VASP was used with HSE03 to calculate minimum direct gaps. The calculations cover 17 crystals of three elements. The table below gives the results. The structures used here come from a prior relaxation with PBEsol. The column for mean atomic mass does not come from the calculations. It is derived from the formula of each crystal.

| crystal | mean atomic mass (u) | minimum direct gap (eV) |
|---|---|---|
| Cu2AuI3 (P3m1) | 117.46 | 1.573 |
| YbMg2Sb2 (P-3m1) | 93.04 | 1.859 |
| Ag6ICl5 (Cmmm) | 79.28 | 3.663 |
| Al4Sb3As (Cm) | 68.52 | 1.349 |
| TiTl2F6 (P-3m1) | 63.40 | 4.673 |
| AlCuSe2 (I-42d) | 62.12 | 2.060 |
| Hf3GeO8 (C2) | 61.34 | 5.804 |
| Ga2AsP (P3m1) | 61.34 | 1.505 |
| Zn2SeS (P-4m2) | 60.45 | 2.622 |
| GaBAs2 (R3m) | 57.59 | 0.817 |
| NbCu3S4 (P-43m) | 51.47 | 2.948 |
| WMoO6 (I4/mmm) | 46.97 | 0.926 |
| Al4InP5 (R3m) | 37.76 | 2.633 |
| SnSiO4 (P-42_1m) | 35.13 | 3.677 |
| LiZnN (half-Heusler) | 28.78 | 1.764 |
| B2PN (Pmc2_1) | 16.65 | 1.580 |
| B2PN (R3m) | 16.65 | 2.098 |

For Hf3GeO8, the minimum direct gap is 5.804 eV. No other crystal in the table reaches this value. At the other end, GaBAs2 has the smallest minimum direct gap, 0.817 eV. In this table, the mean atomic mass and the minimum direct gap show no clear relation. Hf3GeO8 and Zn2SeS have nearly the same mean atomic mass, 61.34 u and 60.45 u. Their minimum direct gap differs clearly, with 5.804 eV for Hf3GeO8 and 2.622 eV for Zn2SeS. Of the crystals in the table, 3 contain arsenic. Their mean minimum direct gap is 1.224 eV. For the rest the mean is 2.706 eV.